## Crystals of the CdI2 type: calculated density and lattice parameter a

This table gives the density and lattice parameter a of 13 crystals of the CdI2 type. Every value was computed with PBE+rVV10L using VASP 6.6.1.

| crystal | density (g/cm³) | a (Å) |
|---|---|---|
| MgBr2 | 3.7 | 3.847 |
| HfSe2 | 7.3 | 3.744 |
| SnS2 | 4.3 | 3.685 |
| RhTe2 | 8.2 | 3.939 |
| HfTe2 | 8.0 | 3.930 |
| MgI2 | 4.4 | 4.164 |
| Nb2C | 7.8 | 3.128 |
| PtSe2 | 9.4 | 3.787 |
| MgCl2 | 2.3 | 3.642 |
| TiSe2 | 5.2 | 3.522 |
| SnSe2 | 5.7 | 3.862 |
| MoSe2 | 6.8 | 3.279 |
| ZrSe2 | 5.4 | 3.771 |

No clear relation between lattice parameter a and density appears in this table. Values of density range from 2.3 g/cm³ for MgCl2 up to 9.4 g/cm³ for PtSe2. The 3 crystals that contain magnesium have a mean density of 3.5 g/cm³, the others one of 6.8 g/cm³.